### Density of states near the Fermi level, surface energy and work function for a set of films with (100) faces that contain silicon

Below are calculated values of the density of states near the Fermi level, surface energy and work function for 12 films with (100) faces that contain silicon. The method is PBEsol, and the program is VASP.

```
crystal	crystal structure	film	DOS within 0.2 eV of the Fermi level (states/eV per atom)	surface energy (J/m²)	work function (eV)
CePt2Si2(100)	P4/nmm	6.3 Å	1.85	1.64	4.164
VCo2MoSi2(100)	Pmn2_1	3.5 Å	1.21	2.95	4.730
TiTaSi2(100)	Immm	3.5 Å	0.88	2.26	3.728
ThFe2SiC(100)	Cmcm	7.7 Å	0.85	2.53	4.117
Ti2SiGe(100)	C2/m	8.7 Å	0.74	1.25	3.789
W3Mo2Si10(100)	C2/m	8.3 Å	0.46	2.68	4.546
PdPtSiGe(100)	Pmn2_1	5.3 Å	0.46	1.49	4.700
LaRhSi3(100)	I4mm	10.6 Å	0.37	1.34	3.926
PdSi(100)	Pnma	16.6 Å	0.35	1.82	4.979
PdPtSi(100)	C2/m	9.8 Å	0.33	1.38	4.806
Pt4SiGe(100)	C2/m	10.0 Å	0.29	1.36	4.963
WSiO4(100)	Cmmm	12.7 Å	0.12	1.43	5.349
```

The table shows an inverse link. A higher density of states near the Fermi level mostly comes with a smaller work function. The tendency fails for VCo2MoSi2(100) and LaRhSi3(100). Of the two, VCo2MoSi2(100) has the higher density of states near the Fermi level, with 1.21 states/eV per atom against 0.37 states/eV per atom. But the work function of VCo2MoSi2(100) is larger: 4.730 eV against 3.926 eV. Likewise, CePt2Si2(100) has a higher density of states near the Fermi level than Ti2SiGe(100) (1.85 states/eV per atom and 0.74 states/eV per atom). Its work function does not follow. It is larger, with 4.164 eV for CePt2Si2(100) and 3.789 eV for Ti2SiGe(100). The density of states near the Fermi level ranges from 0.12 states/eV per atom for WSiO4(100) to 1.85 states/eV per atom for CePt2Si2(100).